Using GPAW at the PBEsol level, we obtained the ionisation energy and minimum direct gap of 10 films that contain fluorine, as listed below.

```
crystal             crystal structure                     film  ionisation energy (eV)  minimum direct gap (eV)
CaF2(111)                    fluorite                    9.4 Å                    8.10                    6.988
Ca2ClF3(010)                        –   7 Å, Cl at the surface                    8.03                    6.032
NaAsHF5(001)                        –    8 Å, H at the surface                    8.13                    5.648
CsBiF6(11-20)                     R-3                   12.0 Å                    9.56                    3.264
Ca6Pb4S5F10(11-20)                  –  10 Å, Pb at the surface                    5.05                    2.301
Rb2NiF6(110)                    Fm-3m                    5.9 Å                    7.59                    1.816
CsRbNiF6(110)                   F-43m                   12.3 Å                    7.43                    1.496
Sr2Zn2AsPF2(100)                    –    8 Å, P at the surface                    3.65                    1.160
BaCdAsF(100)                   P4/nmm                   13.1 Å                    3.55                    0.961
BaZnAsF(100)                   P4/nmm                    8.4 Å                    3.62                    0.948
```

Crystals with a higher ionisation energy tend to have a larger minimum direct gap as well. One departure from this trend involves CsBiF6(11-20) and CaF2(111): although the ionisation energy of CsBiF6(11-20) is higher (9.56 eV versus 8.10 eV), its minimum direct gap, 3.264 eV, is smaller than that of CaF2(111), 6.988 eV. At 6.988 eV, the minimum direct gap of CaF2(111) is the largest in the table. That of BaZnAsF(100), 0.948 eV, is the smallest.